**Crystals of four elements: density, mean nearest-neighbour distance and formation energy**

Here we compare 13 crystals of four elements. For each one the table gives the density, mean nearest-neighbour distance and formation energy. The values come from r2SCAN calculations in VASP.

| crystal | density (g/cm³) | mean nearest-neighbour distance (Å) | formation energy (eV/atom) |
|---|---|---|---|
| Al8Bi3Sb3P2 (P3m1) | 4.7 | 2.5851 | −0.1919 |
| MgZn3Te2Se2 (Pm) | 5.0 | 2.5236 | −0.8012 |
| Ga4CdSb4Se (R3m) | 5.5 | 2.6161 | −0.3279 |
| ZrTiSiGe (Pmm2) | 5.8 | 2.6839 | −0.5176 |
| Ti2NbCN2 (Amm2) | 6.2 | 2.1362 | −1.4919 |
| GaInAu2S4 (I-4) | 6.5 | 2.3746 | −0.4232 |
| La2YTaO7 (Cmmm) | 6.8 | 2.1511 | −3.6389 |
| ZrHfTiSe6 (P3m1) | 6.8 | 2.6350 | −1.0699 |
| Hf2SiSnO8 (Cmm2) | 7.9 | 1.9125 | −3.0428 |
| HfTa4NbSi12 (I222) | 8.4 | 2.5741 | −0.4679 |
| Al4Ni2IrRu (Pmm2) | 8.5 | 2.5040 | −0.8156 |
| HfNb7C2N6 (Pmm2) | 8.9 | 2.2069 | −1.1440 |
| Hf3Ti2MoN6 (C2/m) | 10.5 | 2.1612 | −1.7109 |

Hf2SiSnO8 shows the smallest mean nearest-neighbour distance, 1.9125 Å. ZrTiSiGe shows the largest, 2.6839 Å. Crystals with a larger mean nearest-neighbour distance mostly have a higher formation energy as well. An exception is ZrHfTiSe6 against GaInAu2S4: ZrHfTiSe6 has the larger mean nearest-neighbour distance of the two (2.6350 Å against 2.3746 Å), yet its formation energy of −1.0699 eV/atom is lower than that of GaInAu2S4 (−0.4232 eV/atom). La2YTaO7 and Hf3Ti2MoN6 have nearly the same mean nearest-neighbour distance, 2.1511 Å and 2.1612 Å. Their formation energy differs clearly: −3.6389 eV/atom against −1.7109 eV/atom.